# Point defects in crystals that contain aluminium: gap between filled and empty levels and maximum atomic spin moment from calculation

For each of 7 point defects in crystals that contain aluminium, the following table gives the gap between filled and empty levels and maximum atomic spin moment as calculated with LDA in CP2K 2026.2. Before these calculations, the structures had been relaxed with PBEsol.

\begin{tabular}{lrrrr}
\hline
crystal & crystal structure & defect & gap between filled and empty levels (eV) & max. spin moment of an atom (μB) \\
\hline
ScAlN2 & Cmmm & Al vacancy, +1.6\% biaxial strain in the (110) plane, cell of 31 atoms & 0.000 & 0.086 \\
ScAl3N4 & P3m1 & Cd-doped, cell of 32 atoms & 0.000 & 0.301 \\
ScAl2InO6 & R3 & In vacancy, cell of 39 atoms & 0.000 & 0.518 \\
AlPO4 & I-4 & Al vacancy, −1\% biaxial strain in the (001) plane, cell of 29 atoms & 0.117 & 0.595 \\
GaAlN2 & P3m1 & Ga vacancy, cell of 35 atoms & 0.157 & 0.661 \\
Al2In5N7 & C2 & In vacancy (site 1 of 3), cell of 27 atoms & 0.039 & 0.732 \\
Al3GaO6 & R3 & Mo-doped, cell of 40 atoms & 1.209 & 2.806 \\
\hline
\end{tabular}

On average, crystals that contain oxygen (3 of them) show a gap between filled and empty levels of 0.442 eV, and the others one of 0.049 eV. There is a general tendency for the gap between filled and empty levels to be larger where the maximum atomic spin moment is larger. One deviation concerns the In vacancy in Al2In5N7 and the Al vacancy in AlPO4, where the maximum atomic spin moment is larger for the In vacancy in Al2In5N7 (0.732 μB, compared with 0.595 μB for the Al vacancy in AlPO4) but the gap between filled and empty levels of the In vacancy in Al2In5N7 (0.039 eV) is smaller than that of the Al vacancy in AlPO4 (0.117 eV).